## Effective electron mass, effective hole mass, band gap and formation energy for a set of crystals of three elements

We calculated the effective electron mass, effective hole mass, band gap and formation energy of 18 crystals of three elements with PBE in VASP and give the results in the table.

```
crystal   structure  electron mass (mₑ)  hole mass (mₑ)  band gap (eV)  formation energy (eV/atom)
Lu2HgS4      spinel                0.09             0.2           0.37                       −1.52
Mg3AsP         Cmme                0.29             0.5           0.53                       −0.48
ZnCd5Se6         R3                0.06             0.2           0.60                       −0.63
MnCdS2         C2/m                0.47             0.5           0.63                       −0.48
Mn2PBr         R-3m                0.69             0.6           0.67                       −0.35
ZrHf3S8        Pmm2                0.50             0.4           0.75                       −1.31
B3SbP2           Cc                0.30             0.3           0.89                       −0.09
LiAg3O2        R-3m                2.71             0.6           0.90                       −0.55
CaSnSe2        R-3m                0.20             0.3           0.96                       −1.19
MgCd3Se4      P-43m                0.10             0.3           0.98                       −0.78
MgZn4Te5        R3m                0.09             0.2           1.15                       −0.54
LiAg3I4        C2/m                0.34             0.5           1.20                       −0.52
MgPbS2         P3m1                0.50             0.7           1.25                       −0.85
Na3AsS4     P-42_1c                0.63             1.1           1.51                       −0.76
Si3CO8         Cmmm                0.51             1.5           1.96                       −1.71
Bi3PO7          P-1                0.67             1.6           2.17                       −1.40
LaH3O3       P6_3/m                0.58             1.1           3.66                       −1.95
HfCO4            Cc                1.35             4.2           4.32                       −2.17
```

Of the crystals in the table, LiAg3O2 has the largest effective electron mass, 2.71 mₑ, and ZnCd5Se6 the smallest, 0.06 mₑ. On the whole, the effective electron mass rises with the effective hole mass: where the effective hole mass is larger, the effective electron mass tends to be larger too.

Si3CO8 and LiAg3O2 go the other way. Although the effective hole mass of Si3CO8 is larger (1.5 mₑ versus 0.6 mₑ), its effective electron mass of 0.51 mₑ is smaller than the 2.71 mₑ found for LiAg3O2. LaH3O3 and Mn2PBr also go against the trend. LaH3O3 has the larger effective hole mass (1.1 mₑ against 0.6 mₑ), yet its effective electron mass is smaller (0.58 mₑ against 0.69 mₑ). Taking only the 5 crystals that contain oxygen, the mean effective electron mass comes to 1.16 mₑ, against 0.33 mₑ for the remaining ones.